# Calculated ionisation energy, band gap and electron affinity of films with (11-20) faces that contain sulfur

This table gives calculated ionisation energy, band gap and electron affinity for 6 films with (11-20) faces that contain sulfur. The calculations used rSCAN and were run in VASP. Before these calculations, all structures had been relaxed using r2SCAN.

| crystal | crystal structure | film | ionisation energy (eV) | band gap (eV) | electron affinity (eV) |
|---|---|---|---|---|---|
| Zn2BeS3(11-20) | P3m1 | 7.3 Å | 6.54 | 3.52 | 3.019 |
| CsLiS(11-20) | P6_3/mmc | 8.5 Å | 3.85 | 2.53 | 1.313 |
| SnPb4TeS4(11-20) | R3m | 4.2 Å | 4.73 | 1.55 | 3.186 |
| Mg3Se2S(11-20) | P3m1 | 6.2 Å | 6.20 | 3.19 | 3.007 |
| NaYS2(11-20) | R-3m | 7.9 Å | 5.27 | 2.82 | 2.453 |
| NaBiS2(11-20) | R-3m | 4.1 Å | 5.13 | 2.61 | 2.518 |

At 3.52 eV, Zn2BeS3(11-20) has the largest band gap in the table, and SnPb4TeS4(11-20), at 1.55 eV, has the smallest. In most cases, a crystal with a higher ionisation energy than another also has the larger band gap of the two. Compared with CsLiS(11-20), SnPb4TeS4(11-20) has a higher ionisation energy (4.73 eV versus 3.85 eV) but a smaller band gap (1.55 eV versus 2.53 eV), contrary to the general pattern.